Change in volume per atom, density of states near the Fermi level and distance to the site's neighbours in a set of point defects in crystals that contain tantalum

All of the numbers in the following table come from calculations with PBEsol, run in GPAW 26.7.0. They give the change in volume per atom, density of states near the Fermi level and distance to the site's neighbours of 14 point defects in crystals that contain tantalum.

| crystal | crystal structure | defect | change in volume (%) | DOS within 0.4 eV of the Fermi level (states/eV per atom) | mean distance to neighbours (Å) |
|---|---|---|---|---|---|
| TiTaW2 | P2/m | 25% Bi | 5.913 | 0.79 | 3.011 |
| Ta3Si | Pm-3n | 25% Bi | 4.089 | 0.73 | 2.977 |
| Ta3SiGe5 | C2 | Zr-doped, cell of 27 atoms | 1.094 | 0.31 | 2.799 |
| Ta2NbIr | Heusler | 12.5% Pd | 0.235 | 0.59 | 2.796 |
| Ta2W2Si5Ge3 | Pm | 10% Al | 0.733 | 0.27 | 2.705 |
| Ta2WMoSi8 | Cmm2 | 25% Nb | 0.005 | 0.25 | 2.651 |
| TaNbCo6 | P4/mmm | Hf-doped, cell of 32 atoms | 0.612 | 1.11 | 2.580 |
| TaNbB2 | Amm2 | 25% Cl | 9.295 | 0.42 | 2.391 |
| Hf3Ta2C5 | Immm | 10% B | 0.868 | 0.24 | 2.292 |
| ZrTa5C6 | P-3m1 | 16.7% B | 1.393 | 0.31 | 2.265 |
| Ti2Ta3C5 | C2/m | 11.1% Nb | -0.012 | 0.30 | 2.211 |
| ZrTaC2 | R-3m | 25% W | -1.093 | 0.30 | 2.210 |
| TaNbC2 | P4/mmm | 12.5% Ti | -0.526 | 0.33 | 2.202 |
| HfTaNbC3 | P3m1 | V-doped, cell of 24 atoms | -1.307 | 0.32 | 2.191 |

Reading down the column, we find that the change in volume per atom is largest for TaNbB2 with 25% Cl, at 9.295 %, and smallest for V-doped HfTaNbC3, at -1.307 %. There is a clear trend between the change in volume per atom and the distance to the site's neighbours. On the whole, the crystals with a larger change in volume per atom also show a larger distance to the site's neighbours. The comparison of ZrTa5C6 with 16.7% B with Ta2NbIr with 12.5% Pd goes against the trend. Although ZrTa5C6 with 16.7% B has the larger change in volume per atom of the two, 1.393 % rather than 0.235 %, its distance to the site's neighbours is smaller: 2.265 Å against 2.796 Å. Among the crystals listed, 6 contain carbon. Their change in volume per atom averages -0.113 %, compared with 2.747 % for the others.